We report the mean nearest-neighbour distance, refractive index and static permittivity of 9 crystals that contain nitrogen. Every value results from a calculation with r2SCAN in the unnamed plane-wave code.

| crystal | mean nearest-neighbour distance (Å) | long-wavelength refractive index | static relative permittivity |
|---|---|---|---|
| Sc2InN3 (Immm) | 2.238 | 2.9 | 41.2 |
| Ge2SiN4 (P2_1/m) | 1.774 | 2.1 | 8.7 |
| Y2Sc3In3N8 (Pmm2) | 2.293 | 2.9 | 48.7 |
| MgCN2 (R-3m) | 1.467 | 1.8 | 8.1 |
| MgZn2C3N6 (C2/m) | 1.463 | 2.0 | 13.5 |
| Sc2InN3 (P-3m1) | 2.260 | 2.9 | 41.5 |
| AlGa2N3 (I-4m2) | 1.919 | 2.2 | 9.2 |
| SiSn2N4 (P2_1/m) | 1.858 | 2.3 | 11.1 |
| Mg2SiGeN4 (Pc) | 1.839 | 2.1 | 8.5 |

The table spans mean nearest-neighbour distance values between 1.463 Å, for MgZn2C3N6, and 2.293 Å, for Y2Sc3In3N8. The refractive index and the mean nearest-neighbour distance follow a common trend: where the refractive index is higher, the mean nearest-neighbour distance is usually larger too. One exception is MgZn2C3N6: its refractive index is higher than that of MgCN2 (2.0 against 1.8), yet its mean nearest-neighbour distance is smaller (1.463 Å against 1.467 Å).